This table holds calculated volume per atom and formation energy for 9 crystals of space group R-3m. The method was MACE-MPA-0+D3(BJ), and the program was MACE.

```
crystal     volume per atom (Å³)  formation energy (eV/atom)
Zn2Al3GaO8                 9.842                      -2.623
Bi3SbTe6                  33.370                      -0.225
Sn2TeS3                   24.970                      -0.420
Sr2TeSe                   33.001                      -1.948
Sc4AlN5                   10.620                      -1.945
Sc3In2N5                  11.732                      -1.198
Mg3Zn2O5                   9.599                      -2.374
KBiS2                     26.634                      -0.948
Mg2TeSe                   22.473                      -1.053
```

Where the volume per atom is larger, the formation energy is mostly higher too. An exception is Sr2TeSe. Its volume per atom, 33.001 Å³, is larger than that of Mg2TeSe, 22.473 Å³, but its formation energy, -1.948 eV/atom, is lower than the -1.053 eV/atom of Mg2TeSe. For Bi3SbTe6 and Sr2TeSe the volumes per atom are nearly equal, 33.370 Å³ and 33.001 Å³, while the formation energies differ clearly, -0.225 eV/atom and -1.948 eV/atom. Bi3SbTe6 has the largest volume per atom in the table, 33.370 Å³. The smallest belongs to Mg3Zn2O5, with 9.599 Å³.